## Degree of spin polarisation near the Fermi level, maximum atomic spin moment and mean nearest-neighbour distance for a set of elemental crystals

Listed here are the degree of spin polarisation near the Fermi level, maximum atomic spin moment and mean nearest-neighbour distance of 6 elemental crystals. All values were obtained from LDA calculations run in VASP 6.6.1.

```
crystal        degree of spin polarisation (%)  max. spin moment of an atom (μB)  mean nearest-neighbour distance (Å)
Co (Cmcm)                                    5                               1.3                               2.3415
Gd (hcp)                                    26                               6.9                               3.4388
Co (P6_3/mmc)                               51                               1.5                               2.4130
Ni (Fd-3m)                                  55                               0.4                               2.3648
Co (I4/mmm)                                 77                               1.6                               2.3695
Sm (hcp)                                    88                               5.6                               3.4772
```

On the whole, maximum atomic spin moment increases along with mean nearest-neighbour distance: where the mean nearest-neighbour distance is larger, the maximum atomic spin moment is usually larger too. Exceptions exist, such as Co (P6_3/mmc) compared with Co (I4/mmm). The mean nearest-neighbour distance of Co (P6_3/mmc) (2.4130 Å) is larger than that of Co (I4/mmm) (2.3695 Å), but its maximum atomic spin moment (1.5 μB) is smaller than 1.6 μB. The smallest mean nearest-neighbour distance is obtained for Co (Cmcm) (2.3415 Å) and the largest mean nearest-neighbour distance for Sm (3.4772 Å).